For this screening we calculated the lattice parameter a and Young's modulus of 14 crystals of the CsCl type using PET-OMat-S as implemented in UPET, and the results are collected in the table.

```
crystal  a (Å)  Young's modulus (GPa)
InTe      3.87                     10
CaPd      3.54                     28
YCu       3.47                     87
TiAu      3.27                     65
HfRu      3.24                    253
InRh      3.24                     95
MnAu      3.21                     76
LiAg      3.18                     32
HfCo      3.16                    161
TaCo      3.08                    137
FeW       3.01                    167
GaNi      2.91                    118
FeCo      2.84                    206
BePd      2.83                    164
```

Sorting the table by lattice parameter a shows that the Young's modulus mostly goes the other way, so a larger lattice parameter a tends to go with a lower Young's modulus. Compare HfRu with GaNi: the lattice parameter a is larger for HfRu (3.24 Å against 2.91 Å), while the Young's modulus is higher (253 GPa against 118 GPa).